The table below lists the Debye temperature, lattice parameter a, bulk modulus and estimated Vickers hardness of 6 crystals of space group Fmm2 that contain arsenic, all calculated with PBE in the unnamed plane-wave code.

```
crystal      elastic Debye temperature (K)   a (Å)  bulk modulus (GPa)  estimated Vickers hardness (GPa)
Al2Ga2AsP3                             434  7.8712                  76                              7.04
Al2Ga2As3P                             375  8.0329                  68                              6.39
Ga3InAs2P2                             335  8.0991                  64                              6.04
GaIn3As2P2                             279  8.4098                  56                              4.68
Ga3InSb2As2                            257  8.5975                  49                              4.45
GaIn3Sb2As2                            221  8.8895                  44                              3.59
```

For lattice parameter a, the extremes are GaIn3Sb2As2 (8.8895 Å), with the largest value, and Al2Ga2AsP3 (7.8712 Å), with the smallest value. Without a single exception, lattice parameter a and Debye temperature put these crystals in opposite orders.

Keep in mind that a calculation like this cannot show whether each crystal can be made. Some are known only on paper.